Calculations with LDA in SIESTA supply the density, formation energy and lattice parameter c of the 7 crystals of space group I4mm that contain arsenic gathered in the following table.

| crystal | density (g/cm³) | formation energy (eV/atom) | c (Å) |
|---|---|---|---|
| BaAu2AsP | 10.051 | −0.5285 | 10.1950 |
| BaAg2AsP | 7.266 | −0.5242 | 10.7069 |
| BaCu2AsP | 6.624 | −0.5686 | 11.2150 |
| BaNi2AsP | 6.705 | −0.7731 | 11.5377 |
| BaCo2AsP | 6.888 | −0.8134 | 12.4587 |
| K4Mg4SbAs3 | 3.139 | −0.7395 | 15.4175 |
| K4Mg4Sb3As | 3.336 | −0.6853 | 15.9213 |

At the top of the range in density stands BaAu2AsP with 10.051 g/cm³, while K4Mg4SbAs3, with 3.139 g/cm³, sits at the bottom. Broadly, the lattice parameter c and the density move in opposite directions, with some exceptions. Against this tendency, BaCo2AsP has a larger lattice parameter c than BaCu2AsP (12.4587 Å against 11.2150 Å) but a higher density (6.888 g/cm³ against 6.624 g/cm³). Down the series BaCu2AsP 6.624 g/cm³, BaAg2AsP 7.266 g/cm³, BaAu2AsP 10.051 g/cm³, the density rises at each step.